We begin with a table of 8 crystals of space group I4_1/a and their band gaps. The values come from calculations with WC, carried out in Quantum ESPRESSO. The crystal structures were relaxed beforehand with PBEsol, a different method from the one used for these values. The mean atomic mass in the table is not a result of the calculations. It follows directly from the formula.

| crystal | mean atomic mass (u) | band gap (eV) |
|---|---|---|
| KTcO4 | 33.35 | 3.5 |
| RbTcO4 | 41.08 | 3.6 |
| ZrHfO4 | 55.62 | 4.3 |
| WSbO4 | 61.60 | 0.0 |
| CaAu2O4 | 71.14 | 1.7 |
| WPbO4 | 75.84 | 3.1 |
| WBiO4 | 76.14 | 0.0 |
| SrAu2O4 | 77.94 | 1.6 |

If we take the 3 crystals that contain tungsten, their mean band gap is 1.0 eV. For the remaining crystals it is 2.9 eV. The band gap and the mean atomic mass tend to move in opposite directions: where the band gap is larger, the mean atomic mass is mostly lower. ZrHfO4 and KTcO4 are one example that goes against this tendency. ZrHfO4 has the larger band gap (4.3 eV against 3.5 eV), but its mean atomic mass is higher: 55.62 u against 33.35 u. A further exception is WPbO4 compared with WSbO4: its band gap is larger (3.1 eV against 0.0 eV), yet its mean atomic mass is higher (75.84 u against 61.60 u).